## Young's moduli across a set of crystals of space group P6_3/mmc that contain germanium

Using SevenNet with SevenNet-l3i5, I calculated the Young's moduli of 6 crystals of space group P6_3/mmc that contain germanium, as listed below. The mean atomic mass was derived from the formula rather than from the runs.

| crystal | Young's modulus (GPa) | mean atomic mass (u) |
|---|---|---|
| NiIrGe | 158.3 | 108 |
| NiPdGe | 101.1 | 79 |
| NiPtGe | 93.0 | 109 |
| SiGe3C2 | 76.1 | 45 |
| Ge | 67.6 | 73 |
| MgScGe | 50.0 | 47 |

Crystals with a higher mean atomic mass mostly had a higher Young's modulus as well. NiPtGe and NiIrGe did not fit this. The mean atomic mass of NiPtGe was higher (109 u against 108 u), but its Young's modulus was lower, 93.0 GPa against 158.3 GPa. Similar mean atomic mass did not mean similar Young's modulus here: NiIrGe and NiPtGe had 108 u and 109 u, but 158.3 GPa and 93.0 GPa.